Results for crystals that contain gallium: densities of states at the Fermi level

The table lists the densities of states at the Fermi level of 10 crystals that contain gallium, calculated with r2SCAN in the unnamed plane-wave code. The structures used here come from an earlier relaxation with PBEsol. Of the listed quantities, the mean atomic mass is the one that does not depend on the calculations, since the formula determines it.

| crystal | structure | mean atomic mass (u) | DOS at the Fermi level (states/eV per atom) |
|---|---|---|---|
| Nd2GaAu2Bi | P-6m2 | 160 | 1.5 |
| Gd2GaAu2P | P-6m2 | 135 | 0.5 |
| EuAlGa2Pt | Imm2 | 103 | 0.5 |
| Gd2GaAu2Bi | P-6m2 | 165 | 0.5 |
| Gd2GaAu2As | P-6m2 | 142 | 0.4 |
| CsEuGa4H4 | P2/m | 57 | 0.4 |
| Ga9Pb | C2 | 83 | 0.3 |
| Ga2Pd3PtGe2 | Pm | 100 | 0.2 |
| CsSrGa4H4 | P2/m | 50 | 0.1 |
| CsYGa4H4 | P2/m | 50 | 0.1 |

- Among the crystals, 4 contain gold. Their mean density of states at the Fermi level is 0.7 states/eV per atom, while the other crystals have a mean of 0.3 states/eV per atom.
- Crystals with a higher mean atomic mass tend to have a higher density of states at the Fermi level as well, though not without exception.
- Compare Gd2GaAu2As with EuAlGa2Pt: the mean atomic mass is higher for Gd2GaAu2As (142 u) than for EuAlGa2Pt (103 u), while the density of states at the Fermi level of Gd2GaAu2As (0.4 states/eV per atom) is lower than that of EuAlGa2Pt (0.5 states/eV per atom). This is an exception to the tendency.